# Crystals of space group P2_1/m: density, volume per atom and band gap

Below are 13 crystals of space group P2_1/m with their density, volume per atom and band gap, all calculated with rVV10 using the unnamed code.

| crystal | density (g/cm³) | volume per atom (Å³) | band gap (eV) |
|---|---|---|---|
| ZrSe3 | 5.5 | 24.792 | 0.16 |
| ZnCuO2 | 5.8 | 11.562 | 0.00 |
| ThTe3 | 7.0 | 36.508 | 0.32 |
| MoO3 | 4.6 | 12.916 | 1.87 |
| ZnGeO2 | 5.2 | 13.475 | 1.04 |
| NbMoTe4 | 7.2 | 27.003 | 0.00 |
| Ge2Te | 5.2 | 29.214 | 0.00 |
| ThS3 | 5.2 | 26.033 | 1.77 |
| GeH9C3I | 2.3 | 12.740 | 3.84 |
| AgCNO | 4.1 | 15.047 | 2.81 |
| FeNiI4 | 5.6 | 30.827 | 0.00 |
| ZnSnO2 | 5.6 | 16.061 | 1.28 |
| ThSe3 | 6.5 | 29.761 | 0.97 |

Crystals with a larger band gap mostly have a lower density. ThSe3 breaks this tendency: its band gap is larger than that of Ge2Te (0.97 eV against 0.00 eV), yet its density is higher (6.5 g/cm³ against 5.2 g/cm³).

Likewise, ThTe3 has a larger band gap than FeNiI4, 0.32 eV compared with 0.00 eV, and still its density is higher, 7.0 g/cm³ compared with 5.6 g/cm³. The density grows at every step along ThS3 5.2 g/cm³, ThSe3 6.5 g/cm³, ThTe3 7.0 g/cm³, where one element moves down its group.